Crystals that contain nitrogen: volume per atom, elastic constant C13 and bulk modulus

Below are the volume per atom, elastic constant C13 and bulk modulus of 20 crystals that contain nitrogen. The values come from PET-OMat-S calculations done in UPET, not from measurement. No calculation was needed for the mean atomic mass, which is given by the formula.

```
crystal,volume per atom (Å³),mean atomic mass (u),C13 (GPa),bulk modulus (GPa)
Mg2ZnN2 (I4/mmm),12.2,28.40,45.86,107.5
Al2InN3 (P-3m1),9.9,35.13,57.75,199.8
Al4InN5 (R-3m),9.3,29.28,58.81,218.2
GeSn5N8 (I-4),14.7,55.59,72.24,90.0
Y4GaN5 (R3m),17.1,49.54,73.67,110.8
Hf8Al2C3N3 (P3m1),14.2,97.50,101.65,177.8
Hf2CN (P4/mmm),12.1,95.75,105.75,247.7
Hf3CN (R-3),14.4,112.30,108.63,192.7
Sc5Al2InN8 (I-4m2),13.7,31.60,120.25,144.6
ScInN2 (P4/nmm),12.3,46.95,126.46,177.3
Si2PbN4 (I-42d),12.1,45.63,147.89,173.5
ZrHf2W3N6 (P-6),11.8,90.31,150.46,277.6
Nb6CN2 (P-31m),14.0,66.38,178.24,232.0
CrRuN2 (P3m1),11.0,45.27,179.50,208.8
TaRuN2 (P6_3/mmc),10.4,77.51,180.15,329.1
TiMo3N4 (P-6m2),10.0,48.97,181.35,321.1
Ta2MoN3 (P-6),11.3,83.31,183.63,306.4
Ni2CN (P4/mmm),8.4,35.85,197.34,242.8
NbVN2 (P3m1),12.2,42.97,200.31,216.2
TaRuN2 (P-3m1),10.4,77.51,238.78,279.0
```

The bulk modulus and the elastic constant C13 broadly follow each other in this table: where one is higher, the other is mostly higher. An example that does not fit is Al4InN5, whose bulk modulus (218.2 GPa) is higher than that of Si2PbN4 (173.5 GPa), although its elastic constant C13 (58.81 GPa) is lower than that of Si2PbN4 (147.89 GPa). The tendency also fails for Al2InN3 and Sc5Al2InN8. Although the bulk modulus of Al2InN3 (199.8 GPa) is higher than that of Sc5Al2InN8 (144.6 GPa), the elastic constant C13 of Al2InN3 (57.75 GPa) is lower than that of Sc5Al2InN8 (120.25 GPa).